A table of band gaps for crystals of space group C222 that contain oxygen

Calculations with HSE06@PBE, carried out in GPAW, give the band gaps of the 8 crystals of space group C222 that contain oxygen listed below. Before these calculations, all structures were relaxed with PBE. As for the mean atomic mass, it follows from the formula rather than from the calculations.

```
crystal,mean atomic mass (u),band gap (eV)
ZrGe3O8,36.4,3.904
ZrSi2O6,27.0,6.732
ZrHfSi2O8,37.8,5.469
Zr2GeO6,39.0,6.183
Sn2CO6,38.4,3.351
Ge2SnO6,40.0,4.137
ZrPb2O6,66.8,3.012
MgZn3Cd2O6,45.1,2.023
```

A tendency can be seen for the mean atomic mass to be lower in crystals whose band gap is larger. Zr2GeO6 and ZrGe3O8 run against this tendency: the band gap of Zr2GeO6 is larger (6.183 eV against 3.904 eV), yet its mean atomic mass is higher (39.0 u against 36.4 u). In the comparison of Ge2SnO6 with Sn2CO6, the tendency is broken once more. Here Ge2SnO6 has the larger band gap of the two, at 4.137 eV against 3.351 eV, whereas its mean atomic mass of 40.0 u is higher than the 38.4 u of Sn2CO6. A mean band gap of 5.060 eV is found for the 5 crystals that contain zirconium, compared with 3.170 eV for the others.